## Crystals of space group Immm that contain nitrogen and their computed lattice parameter b, band gap and lattice parameter a

Here is what I got for 10 crystals of space group Immm that contain nitrogen. The table lists their lattice parameter b, band gap and lattice parameter a, all calculated with PBE in Quantum ESPRESSO.

\begin{tabular}{lrrr}
\hline
crystal & b (Å) & band gap (eV) & a (Å) \\
\hline
La3Sn2N3O4 & 4.143 & 1.12 & 4.082 \\
La3Ti2N3O4 & 4.002 & 1.00 & 3.889 \\
La3Ge2N3O4 & 3.882 & 0.29 & 3.797 \\
La3Si2N3O4 & 3.727 & 1.02 & 3.642 \\
Sc3S2N & 5.014 & 0.00 & 3.421 \\
Zr3C2N & 4.665 & 0.00 & 3.305 \\
Zr2Hf3N5 & 4.561 & 0.00 & 3.223 \\
ZrHf4N5 & 4.553 & 0.00 & 3.217 \\
ZrNb2CN2 & 4.522 & 0.00 & 3.194 \\
Al2InN3 & 4.364 & 2.34 & 3.020 \\
\hline
\end{tabular}

In general, the lattice parameter b goes down as the band gap goes up. Where the band gap is larger, the lattice parameter b tends to be smaller. It doesn't hold for every pair. For Al2InN3 I get a band gap of 2.34 eV and a lattice parameter b of 4.364 Å, for La3Ge2N3O4 a band gap of 0.29 eV and a lattice parameter b of 3.882 Å, so Al2InN3 has the larger band gap but its lattice parameter b is larger. Replacing one element by the next one down its group (La3Si2N3O4 1.02 eV, La3Ge2N3O4 0.29 eV, La3Sn2N3O4 1.12 eV) doesn't shift the band gap the same way every time.